## Point defects in crystals that contain barium: calculated substitution energy, change in volume per atom and distance to the site's neighbours

The following table summarises the substitution energy, change in volume per atom and distance to the site's neighbours of 14 point defects in crystals that contain barium, each calculated with PBEsol as implemented in VASP.

```
crystal	crystal structure	defect	substitution energy (eV)	change in volume (%)	mean distance to neighbours (Å)
BaAl9Fe2	P6/mmm	Co-doped, cell of 24 atoms	-0.61	-0.29	2.4531
BaRh2	cubic Laves	Sr-doped, cell of 24 atoms	-0.34	-0.44	3.1860
Ba2HfTiO6	Fm-3m	Sr-doped, cell of 40 atoms	-0.08	-0.65	2.8390
BaSi2	P4_332	La-doped, cell of 24 atoms	0.00	-1.58	3.2584
BaNa2S2	P-3m1	Se-doped, cell of 30 atoms	0.16	0.98	3.0313
BaMn2Sb2	I4/mmm	La-doped, cell of 25 atoms	0.49	-2.75	3.4634
BaPtSb	P-6m2	Pb-doped, cell of 24 atoms	1.25	0.41	2.6985
BaSrTi2O6	Cm	Sc-doped, cell of 30 atoms	1.55	2.18	2.0701
Ba2Zr7O16	R-3	Ta-doped, cell of 25 atoms	2.44	-1.28	2.0163
Ba2HfO4	I4/mmm	Ta-doped, cell of 35 atoms	2.71	-0.70	2.0190
BaPd5	P6/mmm	Cs-doped, cell of 36 atoms	3.10	0.36	3.4022
Ba2AgIO6	Fm-3m	Br-doped, cell of 40 atoms	3.68	-1.82	1.8751
Ba2ZrTiO6	Fm-3m	Fe-doped, cell of 40 atoms	6.51	-0.61	1.9714
Ba2ZrHfO6	P4/mmm	As-doped, cell of 30 atoms	7.75	4.85	2.5437
```

The substitution energy does not follow the change in volume per atom in any obvious way here. The change in volume per atom is largest for As-doped Ba2ZrHfO6 (4.85 %) and smallest for La-doped BaMn2Sb2 (−2.75 %).

Each defect is neutral, and its energy is computed for atoms exchanged with the pure elements.